Degree of spin polarisation near the Fermi level, Fermi velocity and maximum atomic spin moment for a set of crystals that contain iron

Below are the degree of spin polarisation near the Fermi level, Fermi velocity and maximum atomic spin moment for 13 crystals that contain iron, calculated with LDA as implemented in Quantum ESPRESSO. Before these calculations, all structures had been relaxed with PBEsol.

| crystal | structure | degree of spin polarisation (%) | mean Fermi velocity (×10⁵ m/s) | max. spin moment of an atom (μB) |
|---|---|---|---|---|
| FeCo | R-3m | 7 | 2.65 | 2.08 |
| FeNi | P4/nmm | 14 | 2.87 | 2.34 |
| Fe2NiPt | P4/mmm | 24 | 3.96 | 2.68 |
| Fe2CoNi | R-3m | 30 | 2.30 | 2.23 |
| Fe2PdPt | I4/mmm | 44 | 4.39 | 2.86 |
| FePt | WC type | 46 | 4.06 | 2.81 |
| FeCoPdPt | Pmmm | 51 | 3.62 | 2.97 |
| FeCoNi | P3m1 | 57 | 2.44 | 2.28 |
| Fe2CoPd | P4/mmm | 62 | 3.55 | 2.70 |
| FeCo2Ni | I4/mmm | 63 | 3.09 | 2.47 |
| FeNiSbBr | P3m1 | 64 | 1.82 | 2.03 |
| FeCoNi | I4mm | 64 | 2.61 | 2.42 |
| FeCoNi2 | I-4m2 | 67 | 2.66 | 2.55 |

On the whole, a larger maximum atomic spin moment goes along with a higher Fermi velocity in this set. One pair that goes against the trend is FeCoPdPt and FePt. The maximum atomic spin moment is 2.97 μB for FeCoPdPt and 2.81 μB for FePt, while the Fermi velocity is 3.62 ×10⁵ m/s and 4.06 ×10⁵ m/s, so the Fermi velocity of FeCoPdPt is lower despite its larger maximum atomic spin moment.

Splitting the table, the 4 crystals that contain platinum come to a mean Fermi velocity of 4.01 ×10⁵ m/s, and the others to 2.67 ×10⁵ m/s. Fe2PdPt has the highest Fermi velocity in the table at 4.39 ×10⁵ m/s, while FeNiSbBr has the lowest at 1.82 ×10⁵ m/s.